# The Poisson's ratio and elastic constant C12 of crystals of three elements

I ran PET-OMat-S+D3(BJ) calculations in UPET for 12 crystals of three elements, and the table below gives the Poisson's ratio and elastic constant C12 that came out of them. The mean atomic mass in the table is not a result of the calculations but follows directly from the formula.

```
crystal   structure  Poisson's ratio  mean atomic mass (u)  C12 (GPa)
Zn2HgS3         R3m             0.33                  71.3         50
SiGeSn2         R3m             0.24                  84.5         31
Zn2TeSe         R3m             0.31                  84.3         37
MgPbN2         R-3m             0.23                  64.9         92
Zn3CdO4       P-4m2             0.39                  46.6         74
Hf2Se3S        P3m1             0.22                 104.3         28
Cd2HgTe3       P3m1             0.37                 134.7         31
Rb2ICl       P4/mmm             0.29                  83.3          5
AlInSe3         R3c             0.32                  75.7         58
Ru4SiGe3         R3             0.31                  81.3        135
ScInN2       P4/mmm             0.24                  46.9         78
RbCdP        P4/nmm             0.26                  76.3         13
```

The Poisson's ratio and the mean atomic mass do not seem to be connected in any obvious way here. The Poisson's ratio ranges from 0.22 for Hf2Se3S up to 0.39 for Zn3CdO4. The mean Poisson's ratio is 0.34 for the 3 crystals that contain zinc and 0.28 for all the others.